# Minimum direct gap and mean nearest-neighbour distance of single layers

The following table gives the minimum direct gap and mean nearest-neighbour distance of 8 single layers. The values are results of PBE+rVV10L calculations carried out in VASP.

| crystal | minimum direct gap (eV) | mean nearest-neighbour distance (Å) |
|---|---|---|
| ZrTiPtS6 | 1.175 | 2.4424 |
| TiS2 | 1.026 | 2.4441 |
| ZrTiSnS6 | 0.888 | 2.4819 |
| MoSe2 | 1.504 | 2.5377 |
| InS | 1.894 | 2.5421 |
| SnSeS | 1.357 | 2.6482 |
| BiSbTe3 | 1.035 | 3.0692 |
| SnBiSbTe4 | 0.865 | 3.0874 |

Between minimum direct gap and mean nearest-neighbour distance the table reveals no consistent trend. Similar values of minimum direct gap need not imply similar values of mean nearest-neighbour distance: TiS2 and BiSbTe3 have 1.026 eV and 1.035 eV, but 2.4441 Å and 3.0692 Å.